# Crystals that contain tin: band gaps

Below you will find 9 crystals that contain tin, together with their band gaps. These numbers were calculated using GPAW and SCAN. Note for beginners: the structures were not relaxed with the same method. That step was done beforehand with PBE+D3(BJ). The mean atomic mass in the table is not a result of the calculations. It follows directly from the chemical formula. A calculation like this says nothing about whether all of these crystals can be made. Some exist only on paper.

| crystal | band gap (eV) | mean atomic mass (u) |
|---|---|---|
| BaSnF4 (P4/nmm) | 3.856 | 55.3 |
| SnO2 (CdI2 type) | 2.260 | 50.2 |
| Sn3SeS5 (P3m1) | 1.040 | 66.2 |
| Hf2Sn2SeS7 (P3m1) | 0.773 | 74.8 |
| TiSnSe2S2 (P3m1) | 0.250 | 64.8 |
| SnTeS (R3m) | 0.000 | 92.8 |
| TiSnSe2S2 (Pm) | 0.000 | 64.8 |
| HfSnSe2S2 (Pm) | 0.000 | 86.5 |
| HfSnTe2Se2 (Pm) | 0.000 | 118.4 |

The band gap and the mean atomic mass tend to move in opposite directions in this table, although not without exception. Compared with TiSnSe2S2 (Pm), Hf2Sn2SeS7 has the larger band gap (0.773 eV against 0.000 eV), yet its mean atomic mass of 74.8 u is higher than the 64.8 u of TiSnSe2S2 (Pm). The mean band gap is 0.344 eV for the 6 crystals that contain sulfur, and 2.039 eV for those that do not.